**Results for point defects in crystals that contain zinc: maximum atomic spin moment and gap between filled and empty levels**

The following table holds calculated values of the maximum atomic spin moment and gap between filled and empty levels for 9 point defects in crystals that contain zinc. The calculations were done with HSE06 in VASP 6.6.1. Before these calculations, the structures were relaxed with PBE.

```
crystal      crystal structure                                                                                       defect  max. spin moment of an atom (μB)  gap between filled and empty levels (eV)
Mg2ZnO3                   Immm                                                                 Zn vacancy, cell of 29 atoms                             0.322                                     0.213
Zn2SiO4                  I-42d                                                                   Ga-doped, cell of 28 atoms                             0.177                                     0.000
MgZn2CdO4                   Pm                                                                                       25% Cu                             0.777                                     2.205
MgZn3O4                   P3m1                                                                   Au-doped, cell of 32 atoms                             0.352                                     0.000
Zn2Al3GaO8                R-3m                                                                 Zn vacancy, cell of 27 atoms                             0.493                                     0.336
ZnCO3                     R-3c                                                                   Sb-doped, cell of 40 atoms                             0.399                                     0.000
Zn3Cd2PbSe6                 Cm                                                   Cd vacancy (site 1 of 2), cell of 35 atoms                             0.192                                     0.400
Zn2SeS                    P3m1  Zn vacancy (next to 1 S and 3 Se), −3% biaxial strain in the (0001) plane, cell of 35 atoms                             0.294                                     0.514
MgZnSeS                   P3m1                                                                                       25% Fe                             3.556                                     0.000
```

Within this table, the gap between filled and empty levels gives no clear indication of the maximum atomic spin moment.